## Table of surface energy and mean nearest-neighbour distance for films that contain antimony

In this exercise we look at 18 films that contain antimony. Their surface energy and mean nearest-neighbour distance were calculated with PBE, using the unnamed plane-wave code, and are listed in the table.

| crystal | crystal structure | film | surface energy (J/m²) | mean nearest-neighbour distance (Å) |
|---|---|---|---|---|
| AlGaIn3Sb3N2(010) | Cm | 8.0 Å | 0.194 | 2.23 |
| PbSbClO2(100) | Cmcm | 11.4 Å | 0.418 | 2.31 |
| In2BSb2P(11-20) | P3m1 | 6.3 Å | 0.244 | 2.36 |
| Ga2InSbAs2(11-20) | P3m1 | 4.3 Å | 0.347 | 2.51 |
| Al4BiSbAs2(11-20) | R3m | 6.4 Å | 0.525 | 2.54 |
| AlInSbAs(11-20) | P3m1 | 6.6 Å | 0.453 | 2.57 |
| Ga4InSb5(11-20) | R3m | 4.5 Å | 0.319 | 2.67 |
| GaSb(110) | zinc blende | 8.8 Å | 0.442 | 2.68 |
| ScSb3Te2Se(11-20) | R3m | 8.3 Å | -0.144 | 2.78 |
| YPtSb(110) | half-Heusler | 11.5 Å | 1.119 | 2.79 |
| Ge2Sb2Te5(010) | Cm | 12.2 Å | 0.107 | 2.80 |
| GaIn4Sb5(100) | I-4m2 | 9.3 Å | 0.365 | 2.81 |
| CdSb(001) | Pbca | 8.7 Å | 0.226 | 2.83 |
| Ba3SbN(11-20) | P6_3/mmc | 15.2 Å | 0.445 | 2.84 |
| GdYSb2(11-20) | R-3m | 4.4 Å | 0.853 | 2.98 |
| CaSb2(010) | P2_1/m | 8.6 Å | 0.462 | 3.01 |
| InSb(100) | I-4m2 | 17.9 Å | 0.310 | 3.04 |
| Na6BiSb(11-20) | P-6m2 | 13.6 Å | 0.350 | 3.12 |

The surface energy and the mean nearest-neighbour distance show no clear relation in this table. Take Ga2InSbAs2(11-20) (surface energy 0.347 J/m², mean nearest-neighbour distance 2.51 Å) and Na6BiSb(11-20) (surface energy 0.350 J/m², mean nearest-neighbour distance 3.12 Å): nearly the same surface energy, but clearly different mean nearest-neighbour distance.